C-axis Drude plasma energy and Poisson's ratio of crystals of three elements

The table below lists the c-axis Drude plasma energy and Poisson's ratio of 10 crystals of three elements, all calculated with PBEsol in VASP.

| crystal | c-axis Drude plasma energy (eV) | Poisson's ratio |
|---|---|---|
| InCuPb2 (P4/mmm) | 8.40 | 0.42 |
| TiCuAg (P3m1) | 3.66 | 0.39 |
| LiAgGe (P6_3/mmc) | 7.55 | 0.36 |
| TiVSi (P4/nmm) | 2.78 | 0.35 |
| CoPtO2 (R-3m) | 0.21 | 0.32 |
| MgTaPt2 (P4/mmm) | 6.10 | 0.27 |
| Co2RuMo (P4/mmm) | 5.82 | 0.27 |
| NbAlC2 (R-3m) | 4.58 | 0.27 |
| CaCu2Si2 (I4/mmm) | 6.64 | 0.26 |
| VAlC2 (R-3m) | 4.06 | 0.25 |

There is no obvious link between c-axis Drude plasma energy and Poisson's ratio among these crystals. The highest c-axis Drude plasma energy in the table belongs to InCuPb2 (8.40 eV). The lowest c-axis Drude plasma energy belongs to CoPtO2 (0.21 eV).